Maximum gap near the Fermi level, change in volume per atom and distance to the site's neighbours for a set of point defects in crystals that contain magnesium

Here are 10 point defects in crystals that contain magnesium with their maximum gap near the Fermi level, change in volume per atom and distance to the site's neighbours. None of these numbers were measured. They come from PBE calculations run in VASP 6.6.1.

| crystal | crystal structure | defect | max. gap near the Fermi level (eV) | change in volume (%) | mean distance to neighbours (Å) |
|---|---|---|---|---|---|
| CsMgCl3 | P6_3/mmc | Rb-doped, cell of 30 atoms | 5.07 | −1.091 | 3.7749 |
| Ba4MgZnAs4 | I222 | 25% Cs | 1.07 | 3.661 | 3.5828 |
| Mg3ZnTe4 | P-43m | Ag-doped, cell of 32 atoms | 1.53 | −0.393 | 2.7960 |
| SrMg2As2 | P-3m1 | 8.33% In, −3% biaxial strain in the (0001) plane | 1.12 | 0.288 | 2.7337 |
| MgCdTeS | P3m1 | 25% Ag, +1% biaxial strain in the (0001) plane | 0.92 | −0.028 | 2.6840 |
| Mg2BeCd2Te5 | R3m | 6.67% As | 1.23 | −1.762 | 2.6115 |
| Mg2ZnCdS4 | I-42m | Mn-doped, +1.2% biaxial strain in the (001) plane, cell of 32 atoms | 1.62 | 0.349 | 2.4123 |
| MgO | Pm-3n | Sb-doped, cell of 24 atoms | 1.75 | 3.976 | 2.2795 |
| Mg4TiN4 | P-43m | 25% C | 1.12 | 4.156 | 2.2372 |
| MgTi2MnO6 | R3 | Sc-doped, cell of 40 atoms | 1.09 | 0.049 | 2.1179 |

The change in volume per atom and the maximum gap near the Fermi level vary here without a clear connection. Rb-doped CsMgCl3 has the largest maximum gap near the Fermi level in the table, at 5.07 eV. MgCdTeS with 25% Ag has the smallest, at 0.92 eV.